For 10 crystals that contain indium, the density and mean nearest-neighbour distance were computed with CHGNet 0.3.0 using the chgnet package, and the results are given in the table. No calculation is involved in the mean atomic mass, which is obtained from the formula of each crystal.

| crystal | density (g/cm³) | mean nearest-neighbour distance (Å) | mean atomic mass (u) |
|---|---|---|---|
| Al3InP4 (Amm2) | 3.03 | 2.40 | 40.0 |
| GaIn4As5 (Imm2) | 5.29 | 2.61 | 90.4 |
| GaIn3Sb4 (P-43m) | 5.36 | 2.77 | 112.7 |
| In2SbAs (P-4m2) | 5.40 | 2.73 | 106.6 |
| ZnIn2O4 (spinel) | 6.46 | 2.10 | 51.3 |
| YZnIn (Imma) | 6.64 | 2.95 | 89.7 |
| InCuW2O8 (C2/c) | 7.56 | 1.93 | 56.2 |
| InN (rock salt) | 8.10 | 2.36 | 64.4 |
| InHg (WC type) | 9.56 | 3.20 | 157.7 |
| In2Ni3Bi2 (C2/m) | 9.87 | 2.65 | 117.7 |

A larger mean nearest-neighbour distance tends to go with a higher mean atomic mass, although the relation is not strict. The tendency does not hold for YZnIn and In2Ni3Bi2: YZnIn has the larger mean nearest-neighbour distance of the two, 2.95 Å against 2.65 Å, but its mean atomic mass, 89.7 u, is lower than that of In2Ni3Bi2, 117.7 u. In the case of Al3InP4 and InCuW2O8, too, the expected relation does not hold. The mean nearest-neighbour distance of Al3InP4 is larger (2.40 Å versus 1.93 Å for InCuW2O8), but the mean atomic mass of Al3InP4 is lower (40.0 u versus 56.2 u).